Calculated transverse speed of sound, elastic constant C44 and bulk modulus for crystals of space group Pm-3m

Listed here are 15 crystals of space group Pm-3m together with their transverse speed of sound, elastic constant C44 and bulk modulus. The values come from MACE-MPA-0 calculations run in MACE.

```
crystal  transverse speed of sound (km/s)  C44 (GPa)  bulk modulus (GPa)
Ba3ZnO                                1.8      15.67               26.53
Ca3GaO                                3.2      44.53               53.19
YSc3N                                 3.0      50.69               63.12
Ge4Se3S                               2.5      18.98               63.34
La3AlN                                2.4      33.26               64.36
Zn4Se3S                               2.5      39.42               73.01
Ni3PbC                                2.0      32.92              154.02
SrB6                                  5.1      63.13              159.91
MgNi3C                                3.3      52.32              167.04
AlFe3C                                4.3     106.17              215.13
Hf3CrN4                               3.0      93.21              243.39
Zr4C3N                                5.3     182.92              269.27
Hf3TiN4                               3.4     116.33              280.09
Ti4C3N                                6.5     191.33              289.33
Nb3InN4                               2.7      30.24              291.53
```

Among these crystals, Ti4C3N has the highest elastic constant C44 (191.33 GPa) and Ba3ZnO the lowest (15.67 GPa). On the whole, the elastic constant C44 and the transverse speed of sound rise together: a higher elastic constant C44 mostly goes with a higher transverse speed of sound.

One exception is La3AlN. Its elastic constant C44 of 33.26 GPa is higher than the 30.24 GPa of Nb3InN4, but its transverse speed of sound, 2.4 km/s, is lower than that of Nb3InN4, 2.7 km/s. Taking only the 5 crystals that contain carbon, the elastic constant C44 averages 113.13 GPa. The remaining crystals average 50.55 GPa.